**Films that contain indium compared by density of states near the Fermi level, mean nearest-neighbour distance and work function**

The table below lists the density of states near the Fermi level, mean nearest-neighbour distance and work function of 8 films that contain indium, calculated with PBEsol in VASP.

```
crystal           crystal structure                     film  DOS within 0.2 eV of the Fermi level (states/eV per atom)  mean nearest-neighbour distance (Å)  work function (eV)
InAuO2(10-10)                  R-3m                    4.8 Å                                                        0.9                                 2.02               5.560
InCo2Sb(100)                   P2_1                   14.8 Å                                                        0.9                                 2.50               4.209
Ta4InTe4Se4(001)              F-43m                    5.5 Å                                                        0.8                                 2.61               4.513
Li2InAu(100)                      –   7 Å, Li at the surface                                                        0.5                                 2.77               3.529
In4NiAg(100)                   I422                    6.7 Å                                                        0.5                                 2.63               4.224
Al16In3Sn2(100)                   –  14 Å, Sn at the surface                                                        0.4                                 2.81               4.091
Al6In(100)                        –  14 Å, Al at the surface                                                        0.4                                 2.78               4.036
InP(110)                          –   8 Å, In at the surface                                                        0.3                                 2.61               4.801
```

Crystals with a larger mean nearest-neighbour distance mostly have a lower density of states near the Fermi level, though not in every case. Compare Li2InAu(100) with InP(110). The mean nearest-neighbour distance of Li2InAu(100) is larger (2.77 Å against 2.61 Å), yet its density of states near the Fermi level (0.5 states/eV per atom) is higher than that of InP(110) (0.3 states/eV per atom). Close in mean nearest-neighbour distance (2.61 Å vs. 2.63 Å), Ta4InTe4Se4(001) and In4NiAg(100) still differ clearly in density of states near the Fermi level: 0.8 states/eV per atom against 0.5 states/eV per atom.